# Crystals of space group P4/nmm that contain sulfur: lattice parameter a, density of states near the Fermi level, density and maximum zone-centre phonon frequency without LO shift

The table we put together listed the lattice parameter a, density of states near the Fermi level, density and maximum zone-centre phonon frequency without LO shift of 6 crystals of space group P4/nmm that contain sulfur, all calculated with PBE+D3(BJ) in the unnamed plane-wave code.

```
crystal   a (Å)  DOS within 0.2 eV of the Fermi level (states/eV per atom)  density (g/cm³)  max. phonon at Γ, no LO shift (cm⁻¹)
PbSO     3.7290                                                      0.752             8.13                                494.50
CoS      3.5829                                                      0.809             5.01                                370.03
CuS      3.7064                                                      0.876             4.87                                305.00
NiS      3.7293                                                      1.056             4.83                                331.32
FeS      3.5664                                                      0.519             4.72                                417.05
MnS      3.4987                                                      0.627             4.49                                431.43
```

Crystals whose maximum zone-centre phonon frequency without LO shift was higher usually had a density of states near the Fermi level that was lower, with some exceptions. An exception we marked was PbSO. Its maximum zone-centre phonon frequency without LO shift of 494.50 cm⁻¹ was higher than the 417.05 cm⁻¹ of FeS, but its density of states near the Fermi level of 0.752 states/eV per atom came out higher than the 0.519 states/eV per atom of FeS. PbSO stood out with the highest maximum zone-centre phonon frequency without LO shift of the set, 494.50 cm⁻¹, and CuS with the lowest maximum zone-centre phonon frequency without LO shift, 305.00 cm⁻¹.